In UPET 0.3.1, we ran PET-OMat-S+D3(BJ) calculations on 6 crystals that contain silicon. The table holds the resulting mean nearest-neighbour distance, density and longitudinal speed of sound. The mean atomic mass follows from the formula of each crystal, so it is not a calculated result. The calculations say nothing about whether each of these crystals can be made. Some of them have so far existed only on paper.

| crystal | structure | mean nearest-neighbour distance (Å) | density (g/cm³) | mean atomic mass (u) | longitudinal speed of sound (km/s) |
|---|---|---|---|---|---|
| Hf3Si6Ge3N16 | P1 | 1.7727 | 5.523 | 40.93 | 6.816 |
| Zr3Si3N8 | R3 | 1.8060 | 4.760 | 33.57 | 7.269 |
| Zr3Si6Ge3N16 | P1 | 1.7742 | 4.238 | 31.58 | 7.677 |
| TiSi8SnC10 | R3m | 1.8981 | 3.836 | 25.57 | 9.790 |
| Mg2SiPbP4 | I-4 | 2.3599 | 3.656 | 50.97 | 5.289 |
| Si5GeN8 | Pm | 1.7400 | 3.584 | 23.22 | 10.167 |

The longitudinal speed of sound ranges from 5.289 km/s for Mg2SiPbP4 to 10.167 km/s for Si5GeN8. Every crystal that ranks high in longitudinal speed of sound ranks correspondingly low in mean atomic mass, and the two orders are exact mirror images.